This table gives calculated values of the maximum zone-centre phonon frequency without LO shift, effective hole mass and lattice thermal conductivity at 300 K for 6 crystals of four elements, obtained with r2SCAN in the unnamed code.

```json
[
  {"crystal": "Al2In2SbAs3 (Amm2)", "max. phonon at Γ, no LO shift (cm⁻¹)": 342.16, "hole mass (mₑ)": 0.15, "lattice thermal conductivity at 300 K (W/(m K))": 17.8},
  {"crystal": "AlIn4As2P3 (R3m)", "max. phonon at Γ, no LO shift (cm⁻¹)": 432.59, "hole mass (mₑ)": 0.16, "lattice thermal conductivity at 300 K (W/(m K))": 19.7},
  {"crystal": "AlIn5As2P4 (P3m1)", "max. phonon at Γ, no LO shift (cm⁻¹)": 457.63, "hole mass (mₑ)": 0.18, "lattice thermal conductivity at 300 K (W/(m K))": 13.9},
  {"crystal": "ZnCd4Te3Se2 (R3m)", "max. phonon at Γ, no LO shift (cm⁻¹)": 215.34, "hole mass (mₑ)": 0.27, "lattice thermal conductivity at 300 K (W/(m K))": 3.8},
  {"crystal": "Zn5Te2Se2S (R3m)", "max. phonon at Γ, no LO shift (cm⁻¹)": 313.89, "hole mass (mₑ)": 0.27, "lattice thermal conductivity at 300 K (W/(m K))": 8.9},
  {"crystal": "Zn5TeSeS3 (R3m)", "max. phonon at Γ, no LO shift (cm⁻¹)": 330.84, "hole mass (mₑ)": 0.32, "lattice thermal conductivity at 300 K (W/(m K))": 9.8}
]
```

With some exceptions, the crystals with higher maximum zone-centre phonon frequencies without LO shift are also those with higher lattice thermal conductivities at 300 K. Compare AlIn5As2P4 (maximum zone-centre phonon frequency without LO shift 457.63 cm⁻¹, lattice thermal conductivity at 300 K 13.9 W/(m K)) with Al2In2SbAs3 (maximum zone-centre phonon frequency without LO shift 342.16 cm⁻¹, lattice thermal conductivity at 300 K 17.8 W/(m K)). The maximum zone-centre phonon frequency without LO shift is higher for AlIn5As2P4, but the lattice thermal conductivity at 300 K is lower, contrary to the tendency.